The table below gives formation energy and volume per atom for 7 crystals that contain selenium, calculated with LDA using VASP 6.6.1. The column with the mean atomic mass was not calculated. It is simply worked out from the chemical formula.

```
crystal	formation energy (eV/atom)	mean atomic mass (u)	volume per atom (Å³)
Zr2TiSe3S3 (P3m1)	-1.4229	62.60	21.099
LuNbSe2O2 (P-4m2)	-1.5342	76.30	18.370
Ba2SbPSe6 (Fm-3m)	-0.7898	90.12	26.431
Lu2ScGaSe6 (P-6m2)	-1.2819	93.84	25.118
Ag2Bi2Se3S (Imm2)	-0.2072	112.83	22.718
BiSbSe3 (R3m)	-0.3072	113.53	26.345
Sn4Te3Se (R-3m)	-0.3143	117.08	29.157
```

The volume per atom ranges from 18.370 Å³ for LuNbSe2O2 to 29.157 Å³ for Sn4Te3Se. Across the table, a larger volume per atom tends to go with a higher mean atomic mass. Compare Ba2SbPSe6 with Ag2Bi2Se3S. Although Ba2SbPSe6 has the larger volume per atom (26.431 Å³, against 22.718 Å³), its mean atomic mass of 90.12 u is lower than the 112.83 u of Ag2Bi2Se3S. The volume per atom is almost the same for Ba2SbPSe6 (26.431 Å³) and BiSbSe3 (26.345 Å³), yet the mean atomic mass differs clearly, 90.12 u against 113.53 u.